**Band gap and effective hole mass of crystals of space group Cm**

For 13 crystals of space group Cm, the band gap and effective hole mass were calculated with PBEsol, using GPAW. The results are gathered in the table below. The crystal structures were relaxed beforehand with r2SCAN, a different method from the one used for these values.

| crystal | band gap (eV) | hole mass (mₑ) |
|---|---|---|
| MgTaVO6 | 2.33 | 2.05 |
| K2Na2H4SeS3 | 2.74 | 0.86 |
| CaCu2SiSeS3 | 1.38 | 0.69 |
| Ti2SnPb3O9 | 2.22 | 0.63 |
| ZnCu2SiSeS3 | 0.94 | 0.47 |
| Mg4BeCdTe6 | 1.96 | 0.40 |
| Al2AsP | 1.28 | 0.29 |
| Zn6Se5S | 1.24 | 0.24 |
| Zn3Cd5Se4S4 | 0.66 | 0.23 |
| MgPb4Se2S3 | 0.61 | 0.21 |
| Cd4TeSeS2 | 0.36 | 0.19 |
| ZnBeHgTe3 | 0.85 | 0.18 |
| Al2In4As3P3 | 0.60 | 0.12 |

Among the crystals in the table, K2Na2H4SeS3 has the largest band gap (2.74 eV), and Cd4TeSeS2 has the smallest band gap (0.36 eV). If we compare the effective hole mass with the band gap, we see a general tendency for a larger effective hole mass to come with a larger band gap. An exception is ZnCu2SiSeS3. Its effective hole mass (0.47 mₑ) is larger than that of Al2AsP (0.29 mₑ), while its band gap (0.94 eV) is smaller than that of Al2AsP (1.28 eV).